Computed defect formation energy, maximum shift of a host atom and density of states near the Fermi level for oxygen interstitials

The following table holds defect formation energy, maximum shift of a host atom and density of states near the Fermi level of 8 oxygen interstitials, as computed with r2SCAN in the unnamed plane-wave code.

| crystal | crystal structure | defect | defect formation energy (eV) | max. shift of a host atom (Å) | DOS within 0.4 eV of the Fermi level (states/eV per atom) |
|---|---|---|---|---|---|
| TaNbCN | Pmm2 | O interstitial, cell of 33 atoms | −0.4 | 0.20 | 0.426 |
| Ga4In2Sb3P3 | Pmm2 | O interstitial, cell of 25 atoms | −1.8 | 0.41 | 0.027 |
| Ta4Nb4CN3 | P3m1 | O interstitial, cell of 49 atoms | −2.8 | 0.10 | 0.402 |
| NiSi | Pmmn | O interstitial, cell of 33 atoms | 0.6 | 0.48 | 0.271 |
| Ti | hcp | O interstitial, cell of 37 atoms | −6.1 | 0.04 | 1.010 |
| Tl | hcp | O interstitial, −1% biaxial strain in the (0001) plane, cell of 37 atoms | −1.1 | 0.10 | 0.443 |
| LaAs | rock salt | O interstitial, cell of 33 atoms | −2.3 | 0.31 | 0.067 |
| CuO | P4_2/mmc | O interstitial, cell of 33 atoms | 1.8 | 0.68 | 0.507 |

We see a general tendency for a larger maximum shift of a host atom to go with a higher defect formation energy. The O interstitial in Ga4In2Sb3P3 and the O interstitial in TaNbCN do not fit the tendency. With the larger maximum shift of a host atom (0.41 Å against 0.20 Å), the O interstitial in Ga4In2Sb3P3 still has the lower defect formation energy (−1.8 eV against −0.4 eV). Likewise, the comparison of the O interstitial in LaAs with the O interstitial in Tl runs against the tendency. The O interstitial in LaAs has the larger maximum shift of a host atom, 0.31 Å compared with 0.10 Å, but its defect formation energy of −2.3 eV is lower than the −1.1 eV we compute for the O interstitial in Tl. For the defect formation energy, the O interstitial in CuO leads the table with 1.8 eV, and the O interstitial in Ti comes last with −6.1 eV. Defect energies refer to neutral defects, with atoms exchanged with the pure elements.